# Comparing density and volume per atom across elemental crystals

The density and volume per atom shown below were not measured but calculated, with PBE in GPAW 26.7.0, for 16 elemental crystals.

\begin{tabular}{lrrr}
\hline
crystal & structure & density (g/cm³) & volume per atom (Å³) \\
\hline
V & bcc & 6.24 & 13.55 \\
Si & P6/mmm & 3.09 & 15.09 \\
Ag & fcc & 10.07 & 17.78 \\
Au & fcc & 18.02 & 18.15 \\
Ge & I4\_1/amd & 6.25 & 19.30 \\
Mg & hcp & 1.75 & 23.08 \\
Ge & P6\_3/mmc & 5.03 & 24.00 \\
In & bcc & 6.93 & 27.53 \\
Sb & fcc & 7.34 & 27.55 \\
Sn & I4\_1/amd & 6.99 & 28.19 \\
Sb & R-3m & 6.39 & 31.66 \\
Pb & fcc & 10.83 & 31.76 \\
Te & R-3m & 6.49 & 32.63 \\
Sn & diamond & 5.38 & 36.63 \\
Ca & bcc & 1.57 & 42.27 \\
K & Cmmm & 0.65 & 100.46 \\
\hline
\end{tabular}

Knowing the volume per atom of a crystal in this table does not tell us much about its density, since the two show no clear relation here. The link between these quantities is simple. Density is the mean atomic mass divided by the volume per atom, and if we work in u and Å³, multiplying by 1.6605 gives the value in g/cm³. If we sort the table by density, Au comes out on top with 18.02 g/cm³, and K sits at the bottom with 0.65 g/cm³.